Computed defect formation energy and density of states near the Fermi level across tin vacancies in crystals that contain tin

Calculated values of defect formation energy and density of states near the Fermi level are given for 15 tin vacancies in crystals that contain tin. The calculations used r2SCAN in GPAW 26.7.0.

| crystal | crystal structure | defect | defect formation energy (eV) | DOS within 0.4 eV of the Fermi level (states/eV per atom) |
|---|---|---|---|---|
| CdSnTeSe | R3m | Sn vacancy, cell of 27 atoms | 0.4 | 0.25 |
| Au5Sn | R32 | Sn vacancy, cell of 23 atoms | 0.6 | 0.29 |
| Cu5AgSn2 | Pmm2 | Sn vacancy (site 2 of 2), cell of 31 atoms | 1.5 | 0.28 |
| MgCu4Sn | F-43m | Sn vacancy, cell of 23 atoms | 2.0 | 0.31 |
| SiGe6Sn | P3m1 | Sn vacancy, cell of 31 atoms | 2.2 | 0.18 |
| Si3Sn | P-6m2 | Sn vacancy, cell of 31 atoms | 2.3 | 0.14 |
| PtSn | NiAs type | Sn vacancy, cell of 31 atoms | 2.4 | 0.37 |
| SiGe2Sn | Pm | Sn vacancy (site 1 of 3), cell of 23 atoms | 2.5 | 0.20 |
| Ge3Sn | Fmm2 | Sn vacancy, cell of 31 atoms | 2.6 | 0.21 |
| SiGeSn | P3m1 | Sn vacancy (next to 4 Ge), cell of 23 atoms | 2.7 | 0.27 |
| Ge5Sn | P3m1 | Sn vacancy, cell of 23 atoms | 2.7 | 0.22 |
| GeSn | P-3m1 | Sn vacancy (next to 4 Ge), cell of 31 atoms | 2.8 | 0.16 |
| Si2GeSn | P3m1 | Sn vacancy, cell of 35 atoms | 3.0 | 0.18 |
| Si2GeSnC2 | I-4m2 | Sn vacancy, cell of 29 atoms | 3.2 | 0.21 |
| Zr3Sn | Pm-3n | Sn vacancy, cell of 31 atoms | 4.4 | 1.23 |

In this table the defect formation energy and the density of states near the Fermi level show no clear relation. Values of density of states near the Fermi level range from 0.14 states/eV per atom for the Sn vacancy in Si3Sn to 1.23 states/eV per atom for the Sn vacancy in Zr3Sn.

All defects are neutral. Their energies refer to atoms exchanged with the pure elements.